Computed energy of the first bright exciton and exciton binding energy for crystals that contain zirconium

Using VASP at the HSE06+BSE level, we calculated the energy of the first bright exciton and exciton binding energy of 8 crystals that contain zirconium. The table summarizes the results. Before the calculations, each crystal structure was relaxed with r2SCAN. The mean atomic mass is not a calculated result but follows from the chemical formula.

```json
[
  {"crystal": "ZrHf3O8 (I-42m)", "first bright exciton (eV)": 5.774, "binding energy of the lowest direct exciton (eV)": 0.43, "mean atomic mass (u)": 62.89},
  {"crystal": "ZrHfO4 (P-4m2)", "first bright exciton (eV)": 5.413, "binding energy of the lowest direct exciton (eV)": 0.42, "mean atomic mass (u)": 55.62},
  {"crystal": "Sr6ZrO8 (Fm-3m)", "first bright exciton (eV)": 4.589, "binding energy of the lowest direct exciton (eV)": 0.77, "mean atomic mass (u)": 49.66},
  {"crystal": "ZrO2 (Pca2_1)", "first bright exciton (eV)": 5.119, "binding energy of the lowest direct exciton (eV)": 0.57, "mean atomic mass (u)": 41.07},
  {"crystal": "ZrO2 (I4_1/amd)", "first bright exciton (eV)": 5.219, "binding energy of the lowest direct exciton (eV)": 0.51, "mean atomic mass (u)": 41.07},
  {"crystal": "Zr2SiGeO8 (I-4)", "first bright exciton (eV)": 5.328, "binding energy of the lowest direct exciton (eV)": 0.76, "mean atomic mass (u)": 34.26},
  {"crystal": "ZrSiO4 (I4_1/amd)", "first bright exciton (eV)": 5.810, "binding energy of the lowest direct exciton (eV)": 0.90, "mean atomic mass (u)": 30.55},
  {"crystal": "MgZrTiO5 (Cmc2_1)", "first bright exciton (eV)": 4.068, "binding energy of the lowest direct exciton (eV)": 1.01, "mean atomic mass (u)": 30.42}
]
```

MgZrTiO5 has the largest exciton binding energy in the table at 1.01 eV, while ZrHfO4 has the smallest at 0.42 eV. In most cases, the mean atomic mass is lower where the exciton binding energy is larger. The trend does not hold for Sr6ZrO8 and ZrO2 (Pca2_1). Although the exciton binding energy of Sr6ZrO8 is larger (0.77 eV versus 0.57 eV), its mean atomic mass, 49.66 u, is higher than that of ZrO2 (Pca2_1), 41.07 u. Sr6ZrO8 (exciton binding energy 0.77 eV, mean atomic mass 49.66 u) and Zr2SiGeO8 (exciton binding energy 0.76 eV, mean atomic mass 34.26 u) match in exciton binding energy but not in mean atomic mass.